For 18 crystals of three elements I calculated the minimum optical phonon frequency and band gap with PBE, using Quantum ESPRESSO, and collected the results below.

```
crystal         structure  min. optical phonon at Γ (cm⁻¹)  band gap (eV)
CsNaI2              P-3m1                            42.35          3.543
ScAl3N4              Pmm2                           182.97          2.651
Ga3AlN4              P3m1                           106.33          2.157
Mg2SnO4            spinel                           142.82          1.950
KNaO         half-Heusler                           159.01          1.683
CsAgF2             P4/mmm                          -160.01          1.555
Al3InP4              Amm2                            68.78          1.430
CdZnS2                R3m                            53.80          1.272
KAsO2                R-3m                          -218.44          0.544
HfPbO4              P-4m2                            80.06          0.344
Li2NbF6             P-31m                           160.76          0.000
LuInN2             P4/mmm                           102.60          0.000
LiIn4Cu              I422                            58.47          0.000
CaLiMg2            P4/mmm                           142.90          0.000
TiNi2Au           Heusler                           145.17          0.000
Li2SnPb            P4/mmm                            23.15          0.000
Al2CoCu            P4/mmm                           148.88          0.000
CaNbO3   cubic perovskite                           -90.76          0.000
```

Of all the crystals here, KAsO2 has the lowest minimum optical phonon frequency, -218.44 cm⁻¹, and ScAl3N4 the highest, 182.97 cm⁻¹. Sorting by minimum optical phonon frequency tells little about band gap. The two look unrelated in this set. A negative number in the phonon table marks an imaginary frequency. That means the structure is not stable in this form.